Below are band gap and electron affinity of 15 films that contain oxygen. All values were calculated with revTPSS in VASP 6.6.1. Before these calculations, each structure was relaxed with PBEsol.

| crystal | crystal structure | film | band gap (eV) | electron affinity (eV) |
|---|---|---|---|---|
| SiO2(100) | P4_12_12 | 5.0 Å | 6.023 | 2.563 |
| SiGeO4(110) | C222_1 | 5.0 Å | 4.551 | 3.937 |
| LiAlO2(001) | P4_12_12 | 6.3 Å | 4.048 | 2.299 |
| ZrHfO4(001) | P2_1/c | 10.7 Å | 3.797 | 2.747 |
| YTaO4(010) | P2_1/c | 9.9 Å | 3.732 | 3.631 |
| Mg2SnO4(010) | Pbam | 14.7 Å | 3.170 | 3.538 |
| GaHO2(010) | Pnma | 7.4 Å | 2.770 | 3.868 |
| GeO2(0001) | P3_121 | 5.7 Å | 2.363 | 5.832 |
| TaNbO5(100) | Pmn2_1 | 9.6 Å | 2.190 | 3.975 |
| LaSO(110) | Cmce | 10.7 Å | 1.990 | 1.514 |
| CaSb2O6(11-20) | P-31m | 7.9 Å | 1.937 | 5.247 |
| HfSiO4(010) | Cmmm | 13.0 Å | 1.603 | 5.648 |
| Ta2O5(010) | Pmmn | 19.5 Å | 1.007 | 4.586 |
| GeSnO4(100) | – | 10 Å, O at the surface | 0.798 | 7.002 |
| Hf3Sn2O10(100) | – | 9 Å, Sn at the surface | 0.626 | 4.854 |

The electron affinity and the band gap tend to move in opposite directions: a larger electron affinity mostly comes with a smaller band gap. SiGeO4(110) does not fit this trend. Its electron affinity is larger than that of LaSO(110) (3.937 eV against 1.514 eV), yet its band gap is larger (4.551 eV against 1.990 eV).